The outward shift of the neighbours and maximum gap near the Fermi level of cadmium vacancies

Listed here are 7 cadmium vacancies with their outward shift of the neighbours and maximum gap near the Fermi level, all calculated with PBEsol using the unnamed code.

| crystal | crystal structure | defect | mean outward shift of neighbours (Å) | max. gap near the Fermi level (eV) |
|---|---|---|---|---|
| Cd5HgS6 | P3m1 | Cd vacancy (site 4 of 5), cell of 35 atoms | -0.134 | 0.663 |
| ZnCd5Hg2Se8 | Cm | Cd vacancy (site 2 of 5), cell of 31 atoms | -0.230 | 0.352 |
| Cd2TeSe | C222 | Cd vacancy, −3.6% biaxial strain in the (110) plane, cell of 31 atoms | -0.315 | 0.490 |
| Cd6SeS5 | P3m1 | Cd vacancy (site 4 of 6), cell of 35 atoms | -0.100 | 0.884 |
| CdTe | zinc blende | Cd vacancy, cell of 31 atoms | -0.291 | 0.755 |
| MgCd5Se6 | P3m1 | Cd vacancy (site 4 of 5), cell of 47 atoms | -0.205 | 0.770 |
| CdPtF6 | R-3 | Cd vacancy, cell of 31 atoms | 0.074 | 1.770 |

- The outward shift of the neighbours ranges from -0.315 Å for the Cd vacancy in Cd2TeSe to 0.074 Å for the Cd vacancy in CdPtF6.
- There is a general tendency for a larger maximum gap near the Fermi level to be accompanied by a larger outward shift of the neighbours.
- The tendency does not hold for the Cd vacancy in Cd2TeSe and the Cd vacancy in ZnCd5Hg2Se8. Here the crystal with the larger maximum gap near the Fermi level, the Cd vacancy in Cd2TeSe (0.490 eV against 0.352 eV), has the smaller outward shift of the neighbours (-0.315 Å against -0.230 Å).